# Lattice parameters a across crystals with the cubic perovskite structure

This entry collects lattice parameters a of 10 crystals with the cubic perovskite structure. We calculated everything with PBEsol+U, using VASP. The mean atomic mass is not a calculated result. It follows directly from the formula.

| crystal | mean atomic mass (u) | a (Å) |
|---|---|---|
| HfPbO3 | 86.74 | 4.1002 |
| CrPbO3 | 61.44 | 3.8487 |
| BaSnO3 | 60.81 | 4.1338 |
| LuVO3 | 54.78 | 3.7424 |
| LaVO3 | 47.57 | 3.8408 |
| BaTiO3 | 46.64 | 4.0027 |
| SrMoO3 | 46.31 | 3.9648 |
| CaMoO3 | 36.80 | 3.9217 |
| SrTiO3 | 36.70 | 3.9231 |
| CaTiO3 | 27.19 | 3.8719 |

We see no clear connection between lattice parameter a and mean atomic mass for these crystals.